This entry covers 11 crystals that contain molybdenum. Their minimum optical phonon frequency, maximum zone-centre phonon frequency without LO shift and volume per atom come from CHGNet 0.3.0 calculations run in the chgnet package.

| crystal | structure | min. optical phonon at Γ (cm⁻¹) | max. phonon at Γ, no LO shift (cm⁻¹) | volume per atom (Å³) |
|---|---|---|---|---|
| W2MoO9 | P4/mmm | -189.18 | 818.6 | 14.361 |
| WMoO6 | P4/mmm | -196.06 | 1031.1 | 14.317 |
| NbMoO5 | Amm2 | -62.10 | 699.0 | 14.171 |
| Ca3HfMoO7 | I4mm | -80.82 | 725.3 | 13.873 |
| MoTeO6 | P4/mbm | -76.42 | 1098.9 | 13.736 |
| Hf2TiMoO8 | P2 | 68.27 | 698.5 | 13.389 |
| LaCuMo2O6 | P4/mmm | -106.05 | 467.2 | 13.069 |
| Mo2C | Pbcn | 67.53 | 536.5 | 12.608 |
| ReMoN2O2 | Pc | 82.32 | 659.5 | 10.676 |
| Al2MoO6 | P4_2/mnm | 94.37 | 742.9 | 9.963 |
| VMoN2 | P-3m1 | 69.37 | 488.0 | 9.394 |

Crystals with a higher minimum optical phonon frequency mostly have a smaller volume per atom. It does not hold for NbMoO5 and LaCuMo2O6. Here the crystal with the higher minimum optical phonon frequency, NbMoO5 (-62.10 cm⁻¹ against -106.05 cm⁻¹), is also the one whose volume per atom is larger (14.171 Å³ against 13.069 Å³). With a minimum optical phonon frequency of 68.27 cm⁻¹, Hf2TiMoO8 is very close to VMoN2 at 69.37 cm⁻¹. In volume per atom, however, the two are well apart, at 13.389 Å³ and 9.394 Å³. Looking at the minimum optical phonon frequency, WMoO6 is at the low end of the table with -196.06 cm⁻¹ and Al2MoO6 at the high end with 94.37 cm⁻¹. In this table, a negative frequency stands for an imaginary one. An imaginary frequency means the structure is not stable in this form.